Using VASP and PBEsol, we calculated the bulk modulus and electronic permittivity of 18 crystals of space group Amm2, and the table that follows lists them for each crystal.

```
crystal,bulk modulus (GPa),electronic relative permittivity
ScTaPb2O6,121.0,6.2
NaNbO3,154.7,5.3
VIn2PO8,83.5,3.7
CsRbAg4I6,12.1,4.3
SnPbSb2Cl2O4,57.6,6.3
NaTa2AgO6,213.3,5.9
BaZr2PbO6,141.6,5.5
ZrSi3C4,187.1,10.9
BaSn2PbO6,136.9,5.3
AlB3N4,307.6,4.8
ZnSiO3,109.4,2.9
KNaTa2O6,204.6,5.4
BaTi2SnO6,77.0,6.6
KLaTi2O6,173.6,6.4
BaSrZr2O6,149.1,4.8
Mg4H7F,56.0,3.7
Mg2Cd2SeS3,57.0,5.3
Al4AsP3,83.1,8.6
```

Knowing the bulk modulus of a crystal here tells you little about its electronic permittivity, since the two show no clear connection.